Calculated density of states near the Fermi level and maximum atomic spin moment of point defects in crystals that contain copper

The table below lists the density of states near the Fermi level and maximum atomic spin moment of 11 point defects in crystals that contain copper, all calculated with PBEsol in GPAW.

| crystal | crystal structure | defect | DOS within 0.4 eV of the Fermi level (states/eV per atom) | max. spin moment of an atom (μB) |
|---|---|---|---|---|
| CoCuPt | P3m1 | 11.1% Ag | 0.973 | 1.774 |
| CoCuAg2 | Cm | Cu vacancy (next to 5 Ag, 2 Co and 5 Cu), cell of 23 atoms | 0.943 | 1.737 |
| Fe2Co3Cu3 | P-4m2 | 16.7% Ni | 0.816 | 2.643 |
| Al2CuO4 | spinel | Au-doped, cell of 28 atoms | 0.507 | 0.650 |
| NiCu3 | Cu3Au type | 16.7% Mn | 0.403 | 3.383 |
| MnCuSb | I-4m2 | Sn-doped, cell of 24 atoms | 0.391 | 3.720 |
| Cu3Ge | P-6m2 | 3.7% Fe | 0.368 | 2.732 |
| AlCu | R-3m | Mn-doped, cell of 32 atoms | 0.361 | 2.487 |
| MnCu2SnS4 | I-42m | 25% Pd | 0.330 | 3.656 |
| Al3CoCu2 | P4/mmm | Cu vacancy, cell of 23 atoms | 0.320 | 0.584 |
| SrTiCuH6 | F-43m | Ti-on-Sr antisite, cell of 36 atoms | 0.315 | 1.595 |

Knowing the density of states near the Fermi level of a crystal here tells us little about its maximum atomic spin moment, since the two do not appear to be related in any clear way. The maximum atomic spin moment is largest for Sn-doped MnCuSb (3.720 μB) and smallest for the Cu vacancy in Al3CoCu2 (0.584 μB). If we separate out the 3 crystals that contain aluminium, their mean maximum atomic spin moment comes to 1.240 μB, while the rest average 2.655 μB.